# Computed distance to the site's neighbours and change in volume per atom across point defects in crystals that contain oxygen

The table lists distance to the site's neighbours and change in volume per atom for 8 point defects in crystals that contain oxygen. All values were calculated with PET-MAD-S 1.6 in UPET.

```
crystal    crystal structure                      defect  mean distance to neighbours (Å)  change in volume (%)
LuNbSi2O8              I-4m2  Ge-doped, cell of 48 atoms                             1.74                 0.912
BaBiO3                  C2/m                    12.5% As                             1.89                -2.679
NaTiO2                  R-3m                      25% Hf                             2.12                 3.965
LaGaO3                  R-3c                     16.7% F                             2.20                 5.705
Bi2TeO2               I4/mmm  Sn-doped, cell of 25 atoms                             2.28                -0.562
AlBiO3                   R3c                    12.5% Sb                             2.37                 0.462
Ag2IBrO8                 I-4                    12.5% Cd                             2.49                -0.471
MoBi6O12                 R-3                     8.33% S                             2.68                 8.508
```

MoBi6O12 with 8.33% S has the largest change in volume per atom in the table, at 8.508 %. BaBiO3 with 12.5% As has the smallest change in volume per atom, at -2.679 %. Change in volume per atom and distance to the site's neighbours do not follow each other in any clear way in this set.